The table below lists the substitution energy, density of states near the Fermi level and distance to the site's neighbours of 11 point defects in crystals that contain carbon, all calculated with r2SCAN+D3(BJ) in the unnamed code.

```
crystal   crystal structure                      defect  substitution energy (eV)  DOS within 0.4 eV of the Fermi level (states/eV per atom)  mean distance to neighbours (Å)
Si4GeC3               P-43m  Ga-doped, cell of 64 atoms                       1.0                                                      0.125                            2.136
Hf2TiC3              I4/mmm   B-doped, cell of 30 atoms                       1.5                                                      0.162                            2.315
ThB2C                  R-3m   N-doped, cell of 24 atoms                       1.8                                                      0.280                            1.461
TiTaCN                  R3m   V-doped, cell of 52 atoms                       1.5                                                      0.317                            2.156
HfTa2C3              I4/mmm   P-doped, cell of 30 atoms                       2.0                                                      0.292                            2.405
Hf5NbC6               P-3m1  Sn-doped, cell of 48 atoms                       5.4                                                      0.164                            2.318
ZrHfC                Pmn2_1   W-doped, cell of 24 atoms                       0.9                                                      0.522                            2.145
HfC               rock salt  Si-doped, cell of 54 atoms                       3.3                                                      0.127                            2.466
Nb2GaC             P6_3/mmc  Cd-doped, cell of 32 atoms                       1.1                                                      0.383                            3.007
Ti2GaC             P6_3/mmc  Sn-doped, cell of 32 atoms                      -0.2                                                      0.334                            2.960
HfTaNbC3               I4mm  Mo-doped, cell of 30 atoms                       1.6                                                      0.291                            2.264
```

Within this table, knowing the distance to the site's neighbours of a crystal gives little indication of its density of states near the Fermi level. Among the crystals listed, Cd-doped Nb2GaC has the largest distance to the site's neighbours, at 3.007 Å, while N-doped ThB2C has the smallest, at 1.461 Å. With distances to the site's neighbours of 2.136 Å and 2.145 Å, Ga-doped Si4GeC3 and W-doped ZrHfC are nearly alike in this respect, but their densities of states near the Fermi level, 0.125 states/eV per atom and 0.522 states/eV per atom, are clearly apart.

All defects considered here are neutral. Their energies are given for atoms exchanged with the pure elements.